We calculated the formation energy and band gap of 19 crystals of space group P1 at the PBEsol level with Quantum ESPRESSO 7.5. The values are listed in the table below. The mean atomic mass is fixed by the chemical formula and is therefore not a result of the calculations.

| crystal | formation energy (eV/atom) | band gap (eV) | mean atomic mass (u) |
|---|---|---|---|
| NaCa2LiSi2H2O8 | -2.543 | 4.772 | 19 |
| NaLi3VInO6 | -2.066 | 2.743 | 25 |
| Ba2PbAs2O8 | -1.972 | 3.514 | 58 |
| HfSiGe4Sn2O16 | -1.902 | 3.037 | 41 |
| SiCO4 | -1.885 | 6.379 | 17 |
| BPSO3 | -1.796 | 4.748 | 20 |
| BaPb2As2O8 | -1.638 | 3.226 | 64 |
| Fe4SbAs3S4 | -0.549 | 0.722 | 58 |
| Al4Co2CuPt | -0.544 | 0.000 | 61 |
| Al2Ga4AsP5 | -0.433 | 1.429 | 47 |
| AlGa5As4P2 | -0.361 | 0.990 | 61 |
| Ga4InAs2P3 | -0.327 | 0.962 | 64 |
| Zn2Cd3Hg5Te10 | -0.240 | 0.000 | 137 |
| Mg2Ag4Ge2Te7S | -0.228 | 0.000 | 97 |
| Zn2CdHg7Te10 | -0.193 | 0.000 | 146 |
| In12BiSb2As3P6 | -0.115 | 0.000 | 93 |
| GeSnSb2Te5 | -0.103 | 0.000 | 119 |
| PtPb3P2 | -0.004 | 0.000 | 146 |
| Zn3Al6In | 0.078 | 0.000 | 47 |

Crystals with a larger band gap generally have a lower formation energy, although the trend is not without exceptions. A comparison of BPSO3 and NaLi3VInO6 runs against this tendency. BPSO3 has the larger band gap of the two (4.748 eV against 2.743 eV), while its formation energy (-1.796 eV/atom) is higher than that of NaLi3VInO6 (-2.066 eV/atom). The formation energy ranges from -2.543 eV/atom for NaCa2LiSi2H2O8 to 0.078 eV/atom for Zn3Al6In.

As is usual for PBEsol, the calculated band gaps are expected to be smaller than those obtained from measurement.